For 19 point defects in crystals that contain nitrogen, the outward shift of the neighbours, defect formation energy and maximum shift of a host atom were calculated with PET-OMat-S in UPET 0.3.1 and are given in the table.

| crystal | crystal structure | defect | mean outward shift of neighbours (Å) | defect formation energy (eV) | max. shift of a host atom (Å) |
|---|---|---|---|---|---|
| Zr2HfN3 | P-3m1 | N vacancy (next to 3 Hf and 3 Zr), cell of 23 atoms | 0.039 | 3.46 | 0.04 |
| BN | I-4m2 | N vacancy, −2% biaxial strain in the (001) plane, cell of 31 atoms | 0.047 | 5.25 | 0.05 |
| HfMoN2 | P-6 | Mo-on-Hf antisite (6-fold site), cell of 36 atoms | -0.047 | 3.16 | 0.06 |
| Hf4N3 | I4/mmm | N vacancy (site 1 of 2), cell of 34 atoms | 0.047 | -0.10 | 0.07 |
| ZrHf4CN4 | R3m | N vacancy (site 3 of 4), cell of 29 atoms | 0.058 | 3.39 | 0.07 |
| Si3Ge3N8 | Pm | Si-on-Ge antisite (site 2 of 3), cell of 28 atoms | -0.083 | -2.49 | 0.09 |
| HfTi2NbN4 | Pmm2 | Ti vacancy (site 2 of 2), cell of 31 atoms | 0.048 | 2.51 | 0.10 |
| Hf2TiCN2 | P3m1 | Hf vacancy (next to 6 N), cell of 23 atoms | 0.101 | 3.24 | 0.11 |
| HfSi4GeN8 | I-4 | Ge-on-Si antisite, cell of 28 atoms | 0.098 | 2.39 | 0.11 |
| ScInN2 | Pmmn | In vacancy, cell of 31 atoms | 0.101 | 4.01 | 0.12 |
| Zr4HfC2N3 | R-3m | Zr vacancy (site 2 of 2), cell of 29 atoms | 0.119 | 5.59 | 0.13 |
| Nb3CN2 | P-6m2 | Nb vacancy (next to 3 C and 3 N), cell of 23 atoms | 0.119 | 5.04 | 0.14 |
| GaInN2 | P3m1 | Ga-on-In antisite, cell of 36 atoms | -0.153 | -1.24 | 0.16 |
| GaIn3N4 | P-43m | In-on-Ga antisite, cell of 32 atoms | 0.168 | 0.97 | 0.17 |
| ScAl3Ga2N6 | Cm | N vacancy (site 2 of 6), cell of 35 atoms | 0.006 | 3.38 | 0.20 |
| FeN | I-4m2 | Fe vacancy, +2.4% biaxial strain in the (001) plane, cell of 31 atoms | 0.283 | 1.80 | 0.28 |
| Al5InN6 | R3 | Al vacancy (site 1 of 3), cell of 23 atoms | 0.302 | 8.90 | 0.39 |
| ZnGeN2 | R3m | Ge vacancy, cell of 27 atoms | 0.321 | 4.58 | 0.46 |
| Sn3N4 | P31c | Sn vacancy (site 2 of 2), cell of 27 atoms | 0.155 | 8.57 | 0.59 |

The Ge vacancy in ZnGeN2 has the largest outward shift of the neighbours of the table, 0.321 Å, and the Ga-on-In antisite in GaInN2 the smallest, -0.153 Å. Where the maximum shift of a host atom is larger, the outward shift of the neighbours is usually larger too. This does not hold for the Ga-on-In antisite in GaInN2 and the N vacancy in ZrHf4CN4. The maximum shift of a host atom of the Ga-on-In antisite in GaInN2 is larger, 0.16 Å against 0.07 Å, while its outward shift of the neighbours is smaller, -0.153 Å against 0.058 Å.